Volume per atom, band gap and density of crystals of two elements

For 10 crystals of two elements, the volume per atom, band gap and density below were calculated with PBE in GPAW. The densities are probably slightly low, since PBE usually gives slightly larger volumes than measured.

\begin{tabular}{lrrr}
\hline
crystal & volume per atom (Å³) & band gap (eV) & density (g/cm³) \\
\hline
LaN (P4/nmm) & 18.67 & 1.7 & 6.802 \\
CaSe (zinc blende) & 35.94 & 3.1 & 2.750 \\
LaAs (P4/mmm) & 25.79 & 0.0 & 6.885 \\
AgI (CsCl type) & 28.64 & 0.0 & 6.805 \\
CuI (wurtzite) & 28.52 & 1.1 & 5.545 \\
AgCl (CsCl type) & 20.25 & 0.6 & 5.877 \\
LuC2 (Immm) & 13.47 & 0.0 & 8.177 \\
GaAs (Imm2) & 19.37 & 0.0 & 6.201 \\
NaCl (CsCl type) & 21.48 & 4.0 & 2.259 \\
AgI (rock salt) & 29.35 & 0.7 & 6.642 \\
\hline
\end{tabular}

As a rule, a larger band gap goes with a lower density in this table. LaN runs against this: its band gap is larger than that of AgCl (1.7 eV against 0.6 eV), but its density is higher (6.802 g/cm³ against 5.877 g/cm³).